The following table contains calculated values: the outward shift of the neighbours and gap between filled and empty levels of 7 point defects in crystals that contain chlorine, obtained with PBE in VASP.

| crystal | crystal structure | defect | mean outward shift of neighbours (Å) | gap between filled and empty levels (eV) |
|---|---|---|---|---|
| Tl3ICl2 | P-6m2 | Tl vacancy (7-fold site), cell of 23 atoms | 0.00 | 0.00 |
| Na6CdCl8 | Fm-3m | Na vacancy, cell of 29 atoms | 0.08 | 0.00 |
| Cs4PCl | Pmc2_1 | Cl vacancy, cell of 23 atoms | 0.06 | 0.00 |
| CsRbICl | P4mm | Rb vacancy, cell of 31 atoms | 0.13 | 0.00 |
| KLaCl4 | R-3m | Cl vacancy (4-fold site), cell of 23 atoms | 0.17 | 0.02 |
| Cs3Sb2Cl9 | P321 | Sb vacancy, cell of 27 atoms | 0.08 | 0.10 |
| K5Br2Cl3 | C2/m | Br-on-Cl antisite (site 2 of 2), cell of 30 atoms | 0.07 | 4.53 |

Of the crystals listed, the Cl vacancy in KLaCl4 has the largest outward shift of the neighbours, 0.17 Å, and the Tl vacancy in Tl3ICl2 the smallest, 0.00 Å. For this set, the outward shift of the neighbours and the gap between filled and empty levels appear to be unrelated.